# Table of Young's modulus, bulk modulus and mean nearest-neighbour distance for crystals of three elements

The Young's modulus, bulk modulus and mean nearest-neighbour distance given here for 6 crystals of three elements were calculated, with PET-OMat-S as the method and UPET 0.3.1 as the code.

| crystal | structure | Young's modulus (GPa) | bulk modulus (GPa) | mean nearest-neighbour distance (Å) |
|---|---|---|---|---|
| Zr7WN8 | P-3m1 | 287.43 | 235.9 | 2.29 |
| Nb4V2C3 | P-3m1 | 174.80 | 208.2 | 2.14 |
| NbPtSi2 | P4/mmm | 100.21 | 181.1 | 2.68 |
| Ni3PtSi8 | Cmmm | 71.20 | 141.4 | 2.37 |
| NdMo6Te8 | R-3 | 79.29 | 57.3 | 2.76 |
| Mg6Te5Se | P31m | 34.63 | 36.7 | 2.73 |

As a rule, the bulk modulus tends to be lower where the mean nearest-neighbour distance is larger. An example that does not fit is Zr7WN8, whose mean nearest-neighbour distance (2.29 Å) is larger than that of Nb4V2C3 (2.14 Å), although its bulk modulus (235.9 GPa) is higher than that of Nb4V2C3 (208.2 GPa).